Crystals that contain lanthanum: density, formation energy and mean nearest-neighbour distance

Below are 15 crystals that contain lanthanum with their density, formation energy and mean nearest-neighbour distance. Each value was computed in SevenNet at the SevenNet-0 level.

| crystal | structure | density (g/cm³) | formation energy (eV/atom) | mean nearest-neighbour distance (Å) |
|---|---|---|---|---|
| LaMgTiO4 | I4mm | 5.0 | -2.63 | 1.929 |
| LaLuCu2O4 | C2/m | 6.4 | -2.40 | 1.949 |
| LaYTa2O8 | Cm | 6.1 | -3.21 | 2.002 |
| La3YAl4O12 | Im-3m | 6.2 | -3.31 | 2.050 |
| LaYSc2O6 | R32 | 5.2 | -3.51 | 2.139 |
| KLaHf2O6 | Imm2 | 7.6 | -3.32 | 2.166 |
| LaLuY2O6 | P3m1 | 6.9 | -3.51 | 2.308 |
| LaH2F | P6/mmm | 3.8 | -1.69 | 2.377 |
| LaYCo4P4 | C2/m | 6.6 | -1.02 | 2.389 |
| LaCuSn | P6_3/mmc | 7.0 | -0.61 | 2.893 |
| LaErAsP | R3m | 6.7 | -1.56 | 2.897 |
| LaPt2 | cubic Laves | 14.5 | -1.09 | 2.940 |
| LaScSi | I4/mmm | 4.6 | -0.64 | 3.004 |
| La4BiSb | I4mm | 7.3 | -0.83 | 3.325 |
| ThLa | CsCl type | 9.2 | 0.14 | 3.521 |

A higher formation energy usually goes with a larger mean nearest-neighbour distance in this table. The trend fails for LaLuCu2O4 against LaLuY2O6. Formation energy: -2.40 eV/atom and -3.51 eV/atom. Mean nearest-neighbour distance: 1.949 Å and 2.308 Å. The mean nearest-neighbour distance of LaLuCu2O4 is smaller despite the higher formation energy.

The same break in the trend appears for LaMgTiO4 and LaYSc2O6. The formation energy of LaMgTiO4 (-2.63 eV/atom) is higher than that of LaYSc2O6 (-3.51 eV/atom). Even so, the mean nearest-neighbour distance of LaMgTiO4 (1.929 Å) is smaller than that of LaYSc2O6 (2.139 Å). The mean nearest-neighbour distance spans from 1.929 Å for LaMgTiO4 to 3.521 Å for ThLa.

Whether each crystal can be made is not known from these calculations. Some are paper structures only.